### Computed maximum lasting d-shell moment and maximum instantaneous d-shell moment of crystals that contain aluminium

We calculated the maximum lasting d-shell moment and maximum instantaneous d-shell moment of 12 crystals that contain aluminium with PBEsol+DMFT. The calculations were run in w2dynamics 1.1.5 on the bands of Quantum ESPRESSO 7.5, and the results are collected in the table below. All structures were first relaxed with PBEsol. Only then were the listed properties calculated, with a different method. DMFT describes the paramagnet at 600 K. The mean atomic mass is not a result of the calculations. It follows directly from the chemical formula.

| crystal | max. lasting moment of a d shell (μB) | max. instantaneous moment of a d shell (μB) | mean atomic mass (u) |
|---|---|---|---|
| V2Zn5Al (C222) | 2.550 | 3.051 | 57 |
| Mn2AlCo (F-43m) | 2.379 | 2.846 | 49 |
| Al3FeNi4 (Cmmm) | 2.338 | 2.588 | 46 |
| MnAl (P4/mmm) | 2.251 | 2.753 | 41 |
| AlFe3 (Fm-3m) | 2.211 | 2.538 | 49 |
| Mn3Al (Cu3Au type) | 1.866 | 2.596 | 48 |
| Al2Fe4Co (R-3m) | 1.848 | 2.346 | 48 |
| LaTiAl2O6 (P-3m1) | 0.986 | 1.309 | 34 |
| AlCo3Ni4 (P2/m) | 0.869 | 1.602 | 55 |
| Ti2MnAl2FeNi2 (P-4m2) | 0.476 | 1.791 | 47 |
| Ti2AlN (R-3m) | 0.099 | 1.551 | 34 |
| AlNiCuIr (Pmmm) | 0.074 | 0.959 | 85 |

Of the crystals listed, V2Zn5Al has the largest maximum lasting d-shell moment, at 2.550 μB, and AlNiCuIr has the smallest maximum lasting d-shell moment, at 0.074 μB. Broadly, the maximum instantaneous d-shell moment follows the maximum lasting d-shell moment: a larger maximum lasting d-shell moment mostly goes with a larger maximum instantaneous d-shell moment. Compare LaTiAl2O6 with Ti2MnAl2FeNi2: the maximum lasting d-shell moment of LaTiAl2O6 is larger (0.986 μB against 0.476 μB), while its maximum instantaneous d-shell moment is smaller (1.309 μB against 1.791 μB). This runs against the tendency. Of the crystals listed, 3 contain titanium. Their mean maximum lasting d-shell moment is 0.520 μB, while that of the others is 1.821 μB.